Calculated values of electron affinity, mean nearest-neighbour distance and minimum direct gap for 14 films that contain indium are collected in the table. All calculations used LDA and were run in Quantum ESPRESSO.

```
crystal          crystal structure                     film  electron affinity (eV)  mean nearest-neighbour distance (Å)  minimum direct gap (eV)
InP(110)               zinc blende                   12.4 Å                     4.3                                2.503                     1.02
GaInSbAs(11-20)               P3m1                    4.3 Å                     4.1                                2.484                     1.33
Al4InSbAs4(010)               Imm2                    8.2 Å                     4.4                                2.466                     1.19
Sc2InN3(110)                I4/mmm                    4.5 Å                     3.2                                2.137                     1.08
Sc3AlInN5(110)                I4mm                    8.8 Å                     3.2                                2.096                     0.93
GaInAsN(11-20)                 R3m                    7.4 Å                     4.7                                2.060                     0.61
In2O3(0001)                   R-3c                    9.6 Å                     5.2                                2.056                     1.49
InN(10-10)                wurtzite                    6.1 Å                     4.8                                2.044                     0.62
InBP2(11-20)                   R3m                    3.6 Å                     4.4                                2.020                     1.16
GaInO3(10-10)             P6_3/mmc                    5.7 Å                     5.2                                1.938                     1.50
GaInN2(11-20)                 P3m1                    8.3 Å                     4.9                                1.938                     0.78
Ga3InO6(100)                     –  12 Å, In at the surface                     4.7                                1.863                     2.24
AlInCu2O4(010)                C2/m                    4.5 Å                     4.5                                1.825                     0.51
In2Si2O7(110)                 C2/m                    5.1 Å                     5.4                                1.707                     2.34
```

Ordered by electron affinity, the crystals fall roughly into the reverse order of mean nearest-neighbour distance. Compared with AlInCu2O4(010), In2O3(0001) has a larger electron affinity (5.2 eV against 4.5 eV) but a larger mean nearest-neighbour distance (2.056 Å against 1.825 Å), contrary to the trend. Of the crystals listed, 5 contain oxygen. Their electron affinity averages 5.0 eV, that of the others 4.2 eV.